### Lattice parameter a and formation energy across crystals of the Cu3Au type

For this table we took 10 crystals of the Cu3Au type and ran PBEsol calculations in the unnamed code to get their lattice parameter a and formation energy. The mean atomic mass column came from the formulas, not from the calculations.

| crystal | mean atomic mass (u) | a (Å) | formation energy (eV/atom) |
|---|---|---|---|
| NaPb3 | 161.15 | 4.85 | −0.1331 |
| MgSn3 | 95.11 | 4.64 | −0.0768 |
| CeAl3 | 55.27 | 4.30 | −0.3343 |
| NbCd3 | 107.53 | 4.23 | 0.0990 |
| InPt3 | 175.01 | 3.99 | −0.3739 |
| Pd3Sn | 109.49 | 3.97 | −0.5447 |
| HfPd3 | 124.44 | 3.96 | −0.8855 |
| CuW3 | 153.77 | 3.88 | 0.2853 |
| CuPt3 | 162.20 | 3.84 | −0.1094 |
| Mn3Fe | 55.16 | 3.45 | −0.0079 |

Knowing the formation energy of a crystal in this set told us little about its lattice parameter a. For lattice parameter a, the range ran from 3.45 Å for Mn3Fe up to 4.85 Å for NaPb3.